## Notes on tin-doped crystals that contain titanium: substitution energy and distance to the site's neighbours

Below are 11 tin-doped crystals that contain titanium. For each, the substitution energy and distance to the site's neighbours were calculated with r2SCAN, using the unnamed plane-wave code.

```
crystal	crystal structure	defect	substitution energy (eV)	mean distance to neighbours (Å)
Ti	P6/mmm	Sn-doped, cell of 36 atoms	-0.97	2.997
Ti3In	P6_3/mmc	Sn-doped, cell of 24 atoms	-0.64	2.936
Ti3AlC	Pm-3m	Sn-doped, cell of 35 atoms	-0.01	2.995
TiTaAl2	P2/m	Sn-doped, cell of 36 atoms	0.31	2.933
Ti2CuSb3	P-4m2	Sn-doped, cell of 24 atoms	0.68	2.909
Ti2SbP	P6_3/mmc	Sn-doped, cell of 32 atoms	0.84	2.841
Sr2Ti2Sb2OF2	I4/mmm	Sn-doped, cell of 36 atoms	1.05	2.889
Ti5Se4	I4/m	Sn-doped, cell of 27 atoms	3.19	2.853
La2Ti2O7	Fd-3m	Sn-doped, cell of 44 atoms	4.30	2.073
Ti2AlN	P6_3/mmc	Sn-doped, cell of 32 atoms	4.42	2.575
TiS	NiAs type	Sn-doped, cell of 36 atoms	5.00	2.650
```

The distance to the site's neighbours and the substitution energy tend to move in opposite directions. Where the distance to the site's neighbours is larger, the substitution energy is mostly lower. Not every pair follows this. Sn-doped TiS has a distance to the site's neighbours of 2.650 Å, and Sn-doped La2Ti2O7 one of 2.073 Å. The substitution energy of Sn-doped TiS is higher, however, at 5.00 eV compared with 4.30 eV. We treat neutral defects only. The energies assume that atoms are exchanged with the pure elements.